Calculated elastic constant C11 and volume per atom for crystals of three elements

Here we have 7 crystals of three elements, and for each one the elastic constant C11 and volume per atom were calculated with PET-OMAD-S, using UPET.

```
crystal,C11 (GPa),volume per atom (Å³)
Li3VTe4 (P-43m),16.61,34.6
Mg5Te3Se2 (R3m),55.98,30.3
Na3AsSe4 (I-43m),42.83,24.2
Ti3SiGe2 (P6_3/mmc),144.19,16.7
TaW6Mo (R-3m),421.09,15.9
AlCuAg (I4mm),120.99,14.1
TiMoN2 (R3m),245.25,11.7
```

If you sort by elastic constant C11, the volumes per atom tend to drop as you go, so a higher elastic constant C11 mostly goes with a smaller volume per atom. The tendency does not hold for every pair. Mg5Te3Se2 has the higher elastic constant C11 (55.98 GPa against 42.83 GPa for Na3AsSe4), yet its volume per atom of 30.3 Å³ is larger than that of Na3AsSe4, at 24.2 Å³.